Volume per atom and formation energy for a set of crystals of four elements

The table lists the volume per atom and formation energy of 18 crystals of four elements, as calculated with PBEsol in GPAW. The mean atomic mass is not a result of the calculations but follows from the chemical formula.

```
crystal       structure  volume per atom (Å³)  mean atomic mass (u)  formation energy (eV/atom)
NaAlSi2O6          C2/c                 10.26                 20.21                       -2.77
NbInGe2O8         I-4m2                 11.50                 40.08                       -1.92
In2SiGeO7            Cm                 12.45                 40.21                       -1.97
KYSn2O6            Amm2                 13.17                 46.14                       -2.15
Ti4Ge2SnC3         P3m1                 16.24                 49.15                        0.11
BaScGeH           P-6m2                 21.98                 63.98                       -0.59
LiYZn4Ge4          P4mm                 18.17                 64.79                       -0.23
KNaNb2Se6          Pmm2                 25.81                 72.17                       -0.72
BaCaAg2Si2         Pmm2                 24.59                 74.89                       -0.30
Sr3Zr3Co2Ni2         Cm                 22.91                 77.18                        0.11
Co2PtIrSi4           Pm                 12.95                 77.19                       -0.68
WMoSi2Ge2          Aem2                 14.12                 80.20                       -0.31
Al2InSb2As         P3m1                 28.69                 81.20                       -0.17
NaLiIn2Te4         I422                 28.89                 96.25                       -0.52
Ba2Ag2TeC         P-6m2                 26.22                105.00                        0.00
CsRbSn2I6        P4/mmm                 46.57                121.72                       -1.09
Lu6ZnSnC2        P4/mmm                 20.49                125.79                       -0.53
TaNb3Bi2As2          Cm                 19.64                128.43                       -0.22
```

As a rule, crystals whose mean atomic mass is higher also have a larger volume per atom. One departure is seen for Co2PtIrSi4, whose mean atomic mass of 77.19 u is higher than the 63.98 u of BaScGeH, while its volume per atom of 12.95 Å³ is smaller than the 21.98 Å³ of BaScGeH. Crystals that contain oxygen, 4 in number, average 11.84 Å³ in volume per atom, while the remaining crystals average 23.38 Å³. With 46.57 Å³, the volume per atom of CsRbSn2I6 is the largest in the table. That of NaAlSi2O6, 10.26 Å³, is the smallest. Although the mean atomic mass is almost equal for WMoSi2Ge2 (80.20 u) and Al2InSb2As (81.20 u), the volume per atom differs markedly, being 14.12 Å³ and 28.69 Å³ respectively.